# Calculated lattice parameter b, formation energy, minimum optical phonon frequency and lattice parameter c of crystals of space group Pmma that contain molybdenum

Listed here are the lattice parameter b, formation energy, minimum optical phonon frequency and lattice parameter c of 7 crystals of space group Pmma that contain molybdenum, as obtained from PBEsol calculations run in the unnamed code.

```
crystal  b (Å)  formation energy (eV/atom)  min. optical phonon at Γ (cm⁻¹)  c (Å)
AgMo      2.66                        0.48                             −107  5.175
RuMo      2.78                        0.05                               79  4.718
CoMo      2.61                       −0.01                               97  4.544
NiMo      2.60                       −0.04                               73  4.622
IrMo      2.75                       −0.34                              111  4.797
PtMo      2.72                       −0.36                               97  4.913
TaMoN2    2.93                       −0.82                              138  5.062
```

On the whole, a higher formation energy goes together with a lower minimum optical phonon frequency in this table. One exception is RuMo. Its formation energy is higher than that of NiMo (0.05 eV/atom against −0.04 eV/atom), and still its minimum optical phonon frequency, at 79 cm⁻¹, is higher than that of NiMo, at 73 cm⁻¹. No crystal in the table exceeds the minimum optical phonon frequency of TaMoN2, which is 138 cm⁻¹, and none falls below that of AgMo, which is −107 cm⁻¹. If the table shows a negative phonon frequency, that frequency is in fact imaginary. The structure is then not stable in this form.